Calculated minimum direct gap and ionisation energy of sheets that contain lead

For 9 sheets that contain lead, the table gives minimum direct gap and ionisation energy as calculated with PBE0@PBE in GPAW. All structures come from an earlier relaxation with rev-vdW-DF2, a different method.

```
crystal          form  minimum direct gap (eV)  ionisation energy (eV)
PbSeO3       2 layers                     5.16                     7.1
PbHClO   single layer                     5.11                     7.0
PbBr2    single layer                     4.79                     8.0
SnPbO2   single layer                     4.23                     5.7
SnPbBr4      2 layers                     3.96                     7.4
PbO          2 layers                     3.89                     5.4
MgPbO2       2 layers                     3.29                     5.2
PbSe         4 layers                     1.98                     5.1
Pb2TeSe  single layer                     1.89                     4.9
```

Crystals with a higher ionisation energy mostly have a larger minimum direct gap as well, though not without exceptions. PbBr2 runs against this: its ionisation energy is higher than that of PbSeO3 (8.0 eV against 7.1 eV), yet its minimum direct gap, 4.79 eV, is smaller than the 5.16 eV of PbSeO3. In SnPbBr4 versus PbHClO the tendency breaks down too. Although SnPbBr4 has the higher ionisation energy, at 7.4 eV against 7.0 eV, the minimum direct gap of SnPbBr4 (3.96 eV) is smaller than that of PbHClO (5.11 eV). With 8.0 eV, PbBr2 has the highest ionisation energy in the table, while Pb2TeSe has the lowest, 4.9 eV.